The table below lists the change in volume per atom and substitution energy I have calculated so far for 7 point defects in crystals that contain carbon, using PET-OMat-S in UPET.

```
crystal,crystal structure,defect,change in volume (%),substitution energy (eV)
TiSiC2,Cm,"As-doped, cell of 40 atoms",3.09,1.81
Ti3NbC4,R-3m,"P-doped, cell of 32 atoms",2.81,0.76
Hf3Al2WC2,P3m1,"B-doped, cell of 32 atoms",0.60,0.28
NbC,I4/mmm,"Ta-doped, +0.75% biaxial strain in the (001) plane, cell of 32 atoms",-0.04,-0.29
WC,WC type,"N-doped, cell of 36 atoms",-0.14,-0.88
SiC,R3m,"N-doped, cell of 40 atoms",-0.67,-1.10
WSiC2,R3m,"Cr-doped, cell of 28 atoms",-1.10,-0.18
```

Broadly, a crystal with a higher substitution energy also has a larger change in volume per atom in these results. The trend fails for Cr-doped WSiC2 and N-doped WC. Cr-doped WSiC2 leads in substitution energy, -0.18 eV to -0.88 eV, and yet its change in volume per atom of -1.10 % is smaller than the -0.14 % of N-doped WC. Each defect here is neutral, and its energy assumes that atoms are exchanged with the pure elements.